The table collects calculated transverse speed of sound, Young's modulus, formation energy and density for 17 crystals that contain tellurium. The method was PET-MAD-S 1.6, and the program UPET.

\begin{tabular}{lrrrrr}
\hline
crystal & structure & transverse speed of sound (km/s) & Young's modulus (GPa) & formation energy (eV/atom) & density (g/cm³) \\
\hline
Pt2Te2SeS & Pm & 1.62 & 58 & -0.434 & 8.920 \\
Tl2BiSbTe4 & C2/m & 1.39 & 37 & -0.327 & 7.420 \\
ZnHg3Te3Se & R3m & 1.23 & 30 & -0.318 & 7.276 \\
BaMo3Te3 & P6\_3/m & 1.85 & 62 & -0.742 & 7.204 \\
Hf4Te3SeS4 & R3m & 1.91 & 60 & -1.461 & 6.675 \\
ZnSn3Te4 & Pm-3m & 1.91 & 59 & -0.234 & 6.391 \\
Cu2HgSiTe3Se & Cc & 1.56 & 42 & -0.104 & 6.286 \\
Ge7Te6Se & R3 & 1.99 & 55 & -0.054 & 5.857 \\
Ga2TeS & R-3m & 1.96 & 59 & -0.291 & 5.777 \\
Sn2Te2SeS & Pm & 1.36 & 27 & -0.241 & 5.645 \\
Zn3Cd3Te5Se & P3m1 & 1.77 & 46 & -0.583 & 5.621 \\
In2TeS & Pmn2\_1 & 1.73 & 41 & -0.532 & 5.514 \\
Sc4Te3Se & C2/m & 2.49 & 88 & -1.438 & 5.496 \\
Na2Ag2TeSe & P4mm & 1.64 & 38 & -0.700 & 5.457 \\
Zn4TeSeS2 & Pm & 2.43 & 76 & -0.837 & 4.913 \\
MgZnTeSe & Pmm2 & 2.12 & 52 & -0.971 & 4.454 \\
Mg4Te2SeS & Cm & 2.19 & 43 & -1.281 & 3.341 \\
\hline
\end{tabular}

The Young's modulus ranges from 27 GPa for Sn2Te2SeS to 88 GPa for Sc4Te3Se. By and large, Young's modulus and transverse speed of sound rise together in this table, with a higher Young's modulus usually meaning a higher transverse speed of sound. An exception is BaMo3Te3: its Young's modulus is higher than that of Mg4Te2SeS (62 GPa against 43 GPa), yet its transverse speed of sound is lower (1.85 km/s against 2.19 km/s).